Summary of lattice parameter a and band gap across crystals of space group Pmc2_1 that contain sulfur

The table below gives the lattice parameter a and band gap of 6 crystals of space group Pmc2_1 that contain sulfur, all calculated with PBE in Quantum ESPRESSO 7.5.

| crystal | a (Å) | band gap (eV) |
|---|---|---|
| NaBS2 | 3.21 | 0.43 |
| TaNbCu2S6 | 3.52 | 0.31 |
| TaNbAu2S6 | 3.59 | 0.19 |
| Zn2SeS | 3.94 | 1.55 |
| PbSnS2 | 4.13 | 0.96 |
| Mg2SeS | 4.15 | 2.89 |

- The table suggests that the band gap tends to be larger in crystals whose lattice parameter a is larger, at least as a rule.
- TaNbAu2S6 goes against this: its lattice parameter a is larger than that of NaBS2 (3.59 Å against 3.21 Å), yet its band gap is smaller (0.19 eV against 0.43 eV).
- PbSnS2 and Mg2SeS have almost the same lattice parameter a (4.13 Å and 4.15 Å), but their band gap differs clearly (0.96 eV against 2.89 eV).

As is usual with PBE, the calculated band gaps tend to come out smaller than the measured values.